# Computed electron affinity, band gap and ionisation energy of selected films with (100) faces

Listed here are 7 films with (100) faces with their electron affinity, band gap and ionisation energy. I obtained every value from PBEsol calculations run in GPAW 26.7.0.

```
crystal         crystal structure                    film  electron affinity (eV)  band gap (eV)  ionisation energy (eV)
K3Na2Cl5(100)                Immm                   8.3 Å                     1.6           4.31                     5.9
Zr3Hf2O10(100)                  –  9 Å, Hf at the surface                     2.0           3.23                     5.2
AlBN2(100)                 Pmn2_1                  12.7 Å                     2.2           2.82                     5.0
Si5Ge(100)                  I-4m2         3.9 Å, H-capped                     3.0           2.01                     5.0
LaBiSe2O(100)              P4/nmm                   4.1 Å                     4.3           1.05                     5.4
Si2GeC(100)                Pmn2_1                   8.4 Å                     4.5           0.32                     4.8
CuSbS2(100)                  Pnma                  12.0 Å                     4.9           0.26                     5.1
```

Each crystal's rank in band gap is mirrored by its rank in electron affinity, counted from the other end. Of all entries, K3Na2Cl5(100) shows the largest band gap (4.31 eV) and CuSbS2(100) the smallest (0.26 eV).